# Calculated mean nearest-neighbour distance and surface energy of films with (010) faces

Using SevenNet-0 as implemented in SevenNet 0.13.0, we computed the mean nearest-neighbour distance and surface energy of 10 films with (010) faces. The table below summarizes these values.

| crystal | crystal structure | film | mean nearest-neighbour distance (Å) | surface energy (J/m²) |
|---|---|---|---|---|
| FeNiB(010) | Ima2 | 10.0 Å | 1.99 | 2.37 |
| FeNiB2(010) | Pmn2_1 | 10.2 Å | 1.93 | 1.55 |
| LiYO2(010) | P2_1/c | 6.1 Å | 1.98 | 1.21 |
| TiMoSi2(010) | P2_1/m | 6.0 Å | 2.49 | 1.62 |
| ZrHf3O8(010) | Immm | 3.4 Å | 2.06 | 1.78 |
| HfSiO4(010) | Cmmm | 16.3 Å | 1.86 | 1.18 |
| YScIn2N4(010) | Cm | 8.3 Å | 2.23 | 1.56 |
| MgAl5(010) | C2/m | 5.8 Å | 2.77 | 0.69 |
| ZrO2(010) | Pnma | 5.1 Å | 2.02 | 1.38 |
| Fe2CoNi(010) | Cm | 5.0 Å | 2.39 | 2.41 |

The surface energy ranges from 0.69 J/m² for MgAl5(010) up to 2.41 J/m² for Fe2CoNi(010). The mean nearest-neighbour distance does not follow the surface energy in any evident way across this set.